**A look at lattice parameter b, band gap and mean nearest-neighbour distance in crystals of space group P-1**

For 10 crystals of space group P-1, we calculated the lattice parameter b, band gap and mean nearest-neighbour distance with PBE, using GPAW, and gathered the results in the table. Measured band gaps are usually larger than those calculated with PBE.

```
crystal     b (Å)  band gap (eV)  mean nearest-neighbour distance (Å)
Hf2SiGeO8    5.46           2.66                                 1.88
SiGeSn2O8    5.44           1.34                                 1.88
TiAl12WMo2   7.29           0.00                                 2.67
CoCuAs4      5.17           0.00                                 2.36
TiWMoSnS8    6.76           0.00                                 2.44
AgSnF6       5.57           0.00                                 2.01
AlCu         6.40           0.00                                 2.47
AgSiF6       5.23           0.00                                 1.77
AgGeF6       5.38           0.00                                 1.87
AgPbF6       5.72           0.00                                 2.09
```

- TiAl12WMo2 has the largest lattice parameter b in the table, at 7.29 Å, and CoCuAs4 the smallest, at 5.17 Å.
- Crystals with a larger lattice parameter b tend to have a larger mean nearest-neighbour distance as well, though not in every case.
- The trend does not hold for Hf2SiGeO8 and CoCuAs4. With 5.46 Å against 5.17 Å, Hf2SiGeO8 is the one whose lattice parameter b is larger, but its mean nearest-neighbour distance is smaller (1.88 Å against 2.36 Å).
- The series AgSiF6 5.23 Å, AgGeF6 5.38 Å, AgSnF6 5.57 Å, AgPbF6 5.72 Å changes just one element, moving down a group, and the lattice parameter b increases at every step.